This entry records calculated shear modulus, electronic permittivity, minimum optical phonon frequency and birefringence for 6 crystals of two elements. All values were obtained with PBE as implemented in the unnamed plane-wave code.

```
crystal  structure  shear modulus (GPa)  electronic relative permittivity  min. optical phonon at Γ (cm⁻¹)  birefringence, extraordinary less ordinary index
SiO2        P3_121                41.79                             2.434                           112.68                                              0.01
SiC       wurtzite               184.19                             7.077                           256.70                                              0.07
BN        wurtzite               381.87                             4.623                           471.81                                              0.04
ZrO2      P4_2/nmc                46.97                             5.480                            72.39                                             -0.16
Si3N4       P6_3/m               119.86                             4.281                           176.41                                              0.02
PbF2      fluorite                22.58                             3.291                            94.27                                              0.00
```

There is a general tendency for the shear modulus to be higher in crystals whose minimum optical phonon frequency is higher. SiO2 and ZrO2 run against this tendency. SiO2 has the higher minimum optical phonon frequency of the two (112.68 cm⁻¹ against 72.39 cm⁻¹), yet its shear modulus is lower (41.79 GPa against 46.97 GPa). The highest shear modulus in the table belongs to BN, at 381.87 GPa. The lowest belongs to PbF2, at 22.58 GPa.